# Young's modulus and longitudinal speed of sound of crystals of three elements

For 16 crystals of three elements, Young's modulus and longitudinal speed of sound were calculated with MACE-MPA-0 using MACE and are tabulated below.

```
crystal,structure,Young's modulus (GPa),longitudinal speed of sound (km/s)
MgHg3S4,P3m1,39.56,3.4
Sc5NiSb3,P6_3/mcm,95.69,4.6
YTiO3,cubic perovskite,217.62,7.9
Ti2Si3C5,R3m,209.64,9.2
FeNi2Rh,Pmm2,252.61,6.0
Cs2TiCl6,Fm-3m,10.71,2.1
Ti2MoN3,Immm,298.72,8.1
TiAl6W,C2/m,234.83,7.1
IrRuSe4,P2_1/c,254.67,5.8
Y2Sc2O,P4/mmm,116.43,5.6
TaSiC2,P-4m2,110.99,5.1
CuAg2Bi,P3m1,21.33,2.7
LaBi3O8,Cm,93.65,4.0
FeCoNi2,Pmmm,260.36,6.3
GeSn3O8,Cmmm,240.05,6.9
TiAlIr4,F-43m,163.24,4.6
```

The Young's modulus is highest for Ti2MoN3 (298.72 GPa) and lowest for Cs2TiCl6 (10.71 GPa). Crystals with a higher Young's modulus mostly have a higher longitudinal speed of sound. Compared with Ti2Si3C5, IrRuSe4 has the higher Young's modulus (254.67 GPa against 209.64 GPa), yet its longitudinal speed of sound of 5.8 km/s is lower than the 9.2 km/s of Ti2Si3C5.